For 13 films with (0001) faces, the ionisation energy, electron affinity and band gap were calculated with LDA using GPAW, and the results are given below. These calculations started from structures that had already been relaxed with PBE.

| crystal | crystal structure | film | ionisation energy (eV) | electron affinity (eV) | band gap (eV) |
|---|---|---|---|---|---|
| Ga2O3(0001) | R-3c | 6.8 Å | 7.459 | 4.6 | 2.8 |
| Al2O3(0001) | R-3c | 10.9 Å | 6.794 | 2.1 | 4.7 |
| Cu6Ag2SeO3(0001) | – | 12 Å, Se at the surface | 5.265 | 4.4 | 0.9 |
| AlGaO3(0001) | R-3 | 8.9 Å | 6.891 | 3.5 | 3.4 |
| SiO2(0001) | P3_221 | 5.5 Å | 8.562 | 5.2 | 3.4 |
| Si3N4(0001) | P6_3/m | 4.4 Å | 6.117 | 4.9 | 1.2 |
| Ge(0001) | P6_3/mmc | 6.7 Å, H-capped | 4.606 | 4.1 | 0.5 |
| GeO2(0001) | P3_221 | 5.8 Å | 8.493 | 6.5 | 2.0 |
| SnO2(0001) | P3_221 | 10.6 Å | 7.789 | 6.2 | 1.6 |
| MgGeO3(0001) | R-3 | 4.6 Å | 5.428 | 2.2 | 3.2 |
| B6P(0001) | R-3m | 7.9 Å | 5.702 | 4.5 | 1.2 |
| Sn(0001) | P6_3/mmc | 3.9 Å, H-capped | 5.129 | 4.7 | 0.4 |
| GaP(0001) | R-3m | 6.4 Å | 5.162 | 3.7 | 1.5 |

Crystals with a larger band gap mostly had a higher ionisation energy as well. One exception was Al2O3(0001): its band gap was larger than that of GeO2(0001) (4.7 eV against 2.0 eV), yet its ionisation energy was lower (6.794 eV against 8.493 eV).

A further case was recorded for MgGeO3(0001) and SnO2(0001): although the band gap of MgGeO3(0001) (3.2 eV) was larger than that of SnO2(0001) (1.6 eV), the ionisation energy of MgGeO3(0001) (5.428 eV) was lower than that of SnO2(0001) (7.789 eV). Of the entries, 8 contain oxygen. Their mean band gap was 2.8 eV, compared with 1.0 eV for the others.